The table lists the mean nearest-neighbour distance and maximum atomic spin moment of 10 crystals of space group Pmm2, calculated with LDA in the unnamed code. The mean atomic mass is not a calculated result but follows directly from the formula.

| crystal | mean nearest-neighbour distance (Å) | mean atomic mass (u) | max. spin moment of an atom (μB) |
|---|---|---|---|
| CsTiSeS | 2.57 | 73 | 0.62 |
| Fe2CoNi5Pt4 | 2.53 | 104 | 2.85 |
| Fe2Ni5PdPt4 | 2.53 | 108 | 2.86 |
| TiVPb2S6 | 2.34 | 71 | 0.68 |
| MnFe2Ni5Pt4 | 2.54 | 103 | 3.11 |
| RbTiSeS | 2.54 | 61 | 0.66 |
| CsTiTeSe | 2.72 | 97 | 0.77 |
| TiVPb2Se6 | 2.46 | 99 | 0.88 |
| CsTiSeO | 2.27 | 69 | 0.36 |
| KTiSeS | 2.50 | 49 | 0.65 |

Knowing the maximum atomic spin moment of a crystal in this set gives little indication of its mean nearest-neighbour distance.